Calculated values of the formation energy, volume per atom and density follow for 16 crystals of space group P3m1. The method is MACE-MPA-0, and the program is MACE 0.3.16.

| crystal | formation energy (eV/atom) | volume per atom (Å³) | density (g/cm³) |
|---|---|---|---|
| CoNi2Cu3 | 0.029 | 11.405 | 8.90 |
| FeCoPd | 0.076 | 13.087 | 9.36 |
| NbCo3Ru2 | 0.175 | 13.276 | 9.84 |
| GaInN2 | −0.187 | 13.830 | 6.38 |
| GaCu | 0.019 | 14.509 | 7.63 |
| Al3NiPt | −0.787 | 15.110 | 7.36 |
| ScAlAsN | −1.036 | 18.262 | 3.66 |
| Zn5BeTeS5 | −0.746 | 20.607 | 4.19 |
| ZrSi2GeO8 | −2.682 | 21.491 | 2.24 |
| Mg2Mn4SeS5 | −0.809 | 23.474 | 2.99 |
| SrZnAl2As | −0.301 | 23.542 | 3.98 |
| Al3GaIn4P8 | −0.378 | 23.581 | 3.78 |
| Mg8Se3S5 | −1.352 | 24.745 | 2.48 |
| FePb2TeSe2 | −0.247 | 26.643 | 7.85 |
| ZrSn3O8 | −1.861 | 30.561 | 2.61 |
| Cd5PbSe6 | −0.591 | 31.828 | 5.40 |

Highest value of density: NbCo3Ru2, 9.84 g/cm³. Lowest value: ZrSi2GeO8, 2.24 g/cm³. A higher density generally goes with a higher formation energy. Al3NiPt and SrZnAl2As run against this tendency. Al3NiPt has the higher density, 7.36 g/cm³ against 3.98 g/cm³, but its formation energy, −0.787 eV/atom, is lower than the −0.301 eV/atom of SrZnAl2As. For the 3 crystals that contain cobalt, the density averages 9.37 g/cm³, compared with 4.66 g/cm³ for all others.